### Elastic constant C12 and elastic constant C11 in elemental crystals, calculated values

The elastic constant C12 and elastic constant C11 shown for these 8 elemental crystals come from CHGNet 0.3.0 calculations run in the chgnet package.

\begin{tabular}{lrr}
\hline
crystal & C12 (GPa) & C11 (GPa) \\
\hline
W (bcc) & 236 & 321.52 \\
Mn (bcc) & 151 & 140.96 \\
Au (bcc) & 130 & 122.49 \\
S (Pm-3m) & 98 & 88.58 \\
Sn (diamond) & 45 & 38.16 \\
In (bcc) & 38 & 32.12 \\
Sb (bcc) & 35 & 25.38 \\
As (bcc) & 31 & 49.02 \\
\hline
\end{tabular}

Of the crystals listed, W has the highest elastic constant C12, at 236 GPa, and As the lowest, at 31 GPa. As a rule, the elastic constant C12 is higher where the elastic constant C11 is higher, with some exceptions. As runs against this: its elastic constant C11 is higher than that of In (49.02 GPa against 32.12 GPa), yet its elastic constant C12 is lower (31 GPa against 38 GPa).